The elastic constant C11 and elastic constant C44 of crystals of four elements

The table below lists the elastic constant C11 and elastic constant C44 of 21 crystals of four elements, calculated with PBEsol in the unnamed code. The mean atomic mass in the table is not a result of the calculations but follows directly from the formula.

```
crystal              C11 (GPa)  C44 (GPa)  mean atomic mass (u)
TiRuMo2N4 (P3m1)        542.88      149.6                 49.61
TiNb2CN2 (P3m1)         522.94      214.4                 45.62
K2NbRuO6 (Fm-3m)        415.64       92.7                 36.82
TaNbSi2C4 (P3m1)        365.44       43.2                 47.26
KScNb2O6 (P4/mmm)       364.39        8.8                 36.59
Cd2GeSnO6 (R3)          330.78       77.2                 51.22
Ba2AlSbO6 (P4/mmm)      291.93      122.8                 51.94
TaAgPtRu (F-43m)        246.84      127.4                146.24
LaLuAl2O6 (P-3m1)       218.35      118.2                 46.38
TiAl5WMo (P4/mmm)       190.66       92.0                 57.82
CaGe3Se2S2 (P4/mmm)     166.03       26.3                 60.00
CaMgZnO3 (P3m1)         157.82        7.3                 29.63
SrZnCuGe2 (I-4m2)       142.32       47.6                 72.36
Ba2Ag2SbP (P-6m2)       108.13       28.3                107.19
BaSr3Sb2O (I4mm)         84.50       21.4                 94.24
Al2InBiAs2 (P3m1)        76.88       14.4                 87.93
Cu2HgSiTe4 (I-42m)       76.49       31.8                108.27
Zn5HgTe5Se (P3m1)        76.48       12.9                103.71
AlCd2AuSe4 (I-42m)       74.19       19.1                 95.58
LiTaCu2Te4 (P-42m)       55.09        4.1                103.17
NaGaSnS4 (I-4)           42.37       13.7                 48.52
```

The elastic constant C44 is highest for TiNb2CN2, where it reaches 214.4 GPa, and lowest for LiTaCu2Te4, where it comes to 4.1 GPa. We can see a general tendency here: where the elastic constant C44 is higher, the elastic constant C11 is mostly higher as well. SrZnCuGe2 is one case that doesn't fit. Its elastic constant C44 of 47.6 GPa is higher than the 8.8 GPa of KScNb2O6. Its elastic constant C11 of 142.32 GPa is lower than the 364.39 GPa of KScNb2O6. We see the same kind of departure in LaLuAl2O6 and TaNbSi2C4. Of the two, LaLuAl2O6 has the higher elastic constant C44, with 118.2 GPa against 43.2 GPa for TaNbSi2C4, and yet the elastic constant C11 of LaLuAl2O6, 218.35 GPa, is lower than that of TaNbSi2C4, 365.44 GPa.